**Sheets that contain chlorine: electron affinity, ionisation energy and minimum direct gap**

Below are electron affinity, ionisation energy and minimum direct gap for 15 sheets that contain chlorine. The values come from LDA calculations run in GPAW. Before these calculations, all structures had been relaxed with PBE+D3(BJ).

```
crystal                       form  electron affinity (eV)  ionisation energy (eV)  minimum direct gap (eV)
ZnCdCl4                   3 layers                   4.458                    8.08                      3.6
AlAgCl4                   4 layers                   3.981                    6.62                      2.8
ZnCd2Cl6                  2 layers                   4.491                    8.16                      3.7
TiCdCl6               single layer                   6.047                    7.96                      2.0
AlGaCl6               single layer                   4.345                    8.09                      3.8
ZrTiN2Cl2                 2 layers                   5.943                    6.97                      1.5
CdHgCl4               single layer                   5.132                    7.82                      2.7
MgCl2                     2 layers                   2.759                    8.36                      5.6
MgZnCl4               single layer                   3.757                    8.09                      4.4
LiGaCl4               single layer                   4.862                    7.96                      3.2
BiClO                     2 layers                   5.013                    7.47                      2.9
MgCdCl4                   2 layers                   4.361                    8.24                      3.9
CdCl2      turned 180°, Cl over Cd                   4.701                    8.24                      3.5
InAgCl4                   2 layers                   5.087                    6.81                      1.7
YCl3                      2 layers                   3.854                    8.38                      4.5
```

YCl3 has the highest ionisation energy in the table, 8.38 eV. AlAgCl4 has the lowest, 6.62 eV. Mostly, the minimum direct gap is larger in crystals whose ionisation energy is higher.

CdCl2 and AlGaCl6 go against this. CdCl2 has the higher ionisation energy (8.24 eV against 8.09 eV), yet its minimum direct gap is smaller: 3.5 eV against 3.8 eV. Split the table into the 3 crystals that contain magnesium and the rest. The mean ionisation energy is 8.23 eV in the first group and 7.71 eV in the second.